### Band gaps of crystals of three elements

I calculated the band gaps of 10 crystals of three elements with PBEsol+D3(BJ) in Quantum ESPRESSO, and the table below lists the results. Before these calculations I relaxed the structures with PBE. The column with mean atomic mass is taken from the formula, not from any calculation.

<table>
<tr><th>crystal</th><th>structure</th><th>band gap (eV)</th><th>mean atomic mass (u)</th></tr>
<tr><td>Al2CdTe4</td><td>spinel</td><td>0.531</td><td>96.7</td></tr>
<tr><td>In2SbP</td><td>P3m1</td><td>0.000</td><td>95.6</td></tr>
<tr><td>Ga5In2As7</td><td>Cm</td><td>0.000</td><td>78.8</td></tr>
<tr><td>LiAg2Ge</td><td>Heusler</td><td>0.000</td><td>73.8</td></tr>
<tr><td>Ga2SbP</td><td>P3m1</td><td>0.000</td><td>73.0</td></tr>
<tr><td>Ga4PN3</td><td>P-43m</td><td>0.000</td><td>44.0</td></tr>
<tr><td>Al2CdS4</td><td>spinel</td><td>2.333</td><td>42.1</td></tr>
<tr><td>AlGa2N3</td><td>Imm2</td><td>2.230</td><td>34.7</td></tr>
<tr><td>Si3GeO8</td><td>Cmmm</td><td>3.542</td><td>23.7</td></tr>
<tr><td>NaLiS</td><td>half-Heusler</td><td>2.944</td><td>20.7</td></tr>
</table>

I see the band gap and the mean atomic mass moving in opposite directions in most cases: a crystal with a larger band gap usually has a lower mean atomic mass. An exception I find is Al2CdTe4, whose band gap (0.531 eV) is larger than that of LiAg2Ge (0.000 eV) while its mean atomic mass (96.7 u) is higher than that of LiAg2Ge (73.8 u). Mean band gap: 0.000 eV over the 3 crystals that contain phosphorus, 1.654 eV over the rest.